Band gap and effective hole mass of crystals of space group C2

For 19 crystals of space group C2, the band gap and effective hole mass were calculated with r2SCAN. The calculations were done in GPAW 26.7.0. The table shows the results.

```
crystal        band gap (eV)  hole mass (mₑ)
AlGa5Sb4As2            0.698            0.10
Al3Ga3In2As8           0.951            0.17
Zn4Hg2Te4SeS           0.697            0.17
Ta3NbN4                0.658            0.19
Zn2Ge2AsP3             1.353            0.21
ZnCu2SnSeS3            0.393            0.24
In2Ag2TeS3             0.709            0.28
MgCdSi2As2P2           1.649            0.30
ZnIn4CdSe8             1.423            0.34
Mg2Cd2HgTeSe4          1.437            0.35
AlGa3Cd2Se8            2.058            0.40
Nb2Pb3O8               3.449            1.20
Zr2TeS3                1.494            1.31
Ta2Pb3O8               3.450            1.33
CsRb3Ga4S8             3.624            1.80
Y2TaNbO8               4.142            1.83
Ge3SnO7                1.705            1.92
LuYSi2O7               5.390            2.61
Si2CO6                 7.216            2.76
```

Among these crystals, the effective hole mass is largest for Si2CO6, with 2.76 mₑ. It is smallest for AlGa5Sb4As2, with 0.10 mₑ. In most cases, a larger band gap goes with a larger effective hole mass. One exception can be seen when Al3Ga3In2As8 is compared with ZnCu2SnSeS3. Al3Ga3In2As8 has the larger band gap, 0.951 eV against 0.393 eV. But its effective hole mass is smaller, 0.17 mₑ against 0.24 mₑ. Of the crystals in the table, 6 contain oxygen. Their mean effective hole mass is 1.94 mₑ. The mean effective hole mass of all others is 0.45 mₑ.